## Crystals of space group P3m1 that contain bromine: lattice parameter a and density

We report the lattice parameter a and density of 11 crystals of space group P3m1 that contain bromine. The values were obtained from PET-MAD-S 1.6+D3(BJ) calculations in UPET. The mean atomic mass in the table is not a result of the calculations. It follows directly from the chemical formula.

| crystal | mean atomic mass (u) | a (Å) | density (g/cm³) |
|---|---|---|---|
| LiAuIBr | 102.68 | 4.368 | 5.93 |
| AgAuIBr | 127.91 | 4.317 | 7.33 |
| AgAuBr2 | 116.16 | 4.208 | 7.21 |
| Ca2BrCl3 | 44.40 | 4.116 | 2.58 |
| CuAuIBr | 116.83 | 4.076 | 7.48 |
| MgIBr | 77.04 | 3.999 | 4.25 |
| CuAgBrCl | 71.69 | 3.986 | 5.00 |
| Cd2BrCl3 | 68.51 | 3.868 | 4.44 |
| LiAg2BrCl2 | 62.25 | 3.837 | 5.04 |
| ZnCd3Br2Cl6 | 64.59 | 3.792 | 4.34 |
| Zn3CdBr2Cl6 | 56.75 | 3.654 | 4.13 |

Across the table, the lattice parameter a spans from 3.654 Å for Zn3CdBr2Cl6 up to 4.368 Å for LiAuIBr. In most cases, the crystals with the larger lattice parameter a also have the higher mean atomic mass. The tendency does not hold for Ca2BrCl3 and Cd2BrCl3. Although Ca2BrCl3 has a larger lattice parameter a, 4.116 Å compared with 3.868 Å, its mean atomic mass of 44.40 u is lower than the 68.51 u of Cd2BrCl3. LiAuIBr and CuAuIBr likewise run against the tendency. With 4.368 Å, LiAuIBr has a larger lattice parameter a than CuAuIBr, which has 4.076 Å. Nevertheless, the mean atomic mass of LiAuIBr is lower: 102.68 u versus 116.83 u. Averaged over the 4 crystals that contain gold, the lattice parameter a is 4.242 Å, against 3.893 Å for the rest.